**Crystals that contain sulfur: elastic constant C11 and phonon-limited electron mobility at 300 K**

Calculations with r2SCAN in VASP 6.6.1 gave elastic constant C11 and phonon-limited electron mobility at 300 K for 6 crystals that contain sulfur, as tabulated below. Mobilities combine HSE06 bands (VASP) with GGA electron–phonon couplings (Quantum ESPRESSO).

```
crystal    structure  C11 (GPa)  electron mobility at 300 K (cm²/(V s))
InCdPS           R3m     106.94                                 1202.58
ZnS      zinc blende     103.25                                  438.17
CdS         wurtzite      84.50                                  387.01
SiS2           I-42d      59.82                                  131.28
SnS2           I-42d      26.32                                   86.40
GeS2           I-42d      46.07                                   15.87
```

Phonon-limited electron mobility at 300 K generally follows elastic constant C11: crystals whose elastic constant C11 is higher mostly have a higher phonon-limited electron mobility at 300 K. An exception: GeS2 has an elastic constant C11 of 46.07 GPa against 26.32 GPa for SnS2, so the higher value, but a phonon-limited electron mobility at 300 K of 15.87 cm²/(V s) against 86.40 cm²/(V s), which is lower.